## Maximum gap near the Fermi level, change in volume per atom and distance to the site's neighbours for arsenic-doped crystals

VASP 6.6.1 was used with PBEsol to calculate the maximum gap near the Fermi level, change in volume per atom and distance to the site's neighbours of the 10 arsenic-doped crystals tabulated below.

| crystal | crystal structure | defect | max. gap near the Fermi level (eV) | change in volume (%) | mean distance to neighbours (Å) |
|---|---|---|---|---|---|
| ZnCd3Te3Se | R3m | As-doped, cell of 32 atoms | 0.453 | -1.7 | 2.48 |
| Mg2ZnCdTe4 | Cm | As-doped, cell of 32 atoms | 1.220 | -1.5 | 2.56 |
| Si | diamond | As-doped, cell of 32 atoms | 0.356 | 0.0 | 2.42 |
| BeSe | zinc blende | As-doped, cell of 54 atoms | 2.166 | 0.0 | 2.21 |
| Ag3SBr | R3 | As-doped, cell of 35 atoms | 0.475 | 0.3 | 2.57 |
| Ga3InP4 | R3m | As-doped, cell of 32 atoms | 0.828 | 0.7 | 2.50 |
| CsLaS2 | R-3m | As-doped, cell of 28 atoms | 1.475 | 1.0 | 3.02 |
| BeTe | zinc blende | As-doped, cell of 54 atoms | 0.921 | 1.7 | 2.75 |
| SiC | zinc blende | As-doped, cell of 54 atoms | 1.002 | 2.6 | 2.20 |
| Na2PdC2 | P-3m1 | As-doped, cell of 30 atoms | 0.514 | 5.1 | 1.70 |

As-doped CsLaS2 has the largest distance to the site's neighbours of all entries, at 3.02 Å. At the other end is As-doped Na2PdC2, with 1.70 Å. The distance to the site's neighbours of a crystal here gives little indication of its maximum gap near the Fermi level. As-doped BeSe (2.21 Å) and As-doped SiC (2.20 Å) are almost matched in distance to the site's neighbours, yet their maximum gap near the Fermi level differs noticeably, at 2.166 eV and 1.002 eV respectively.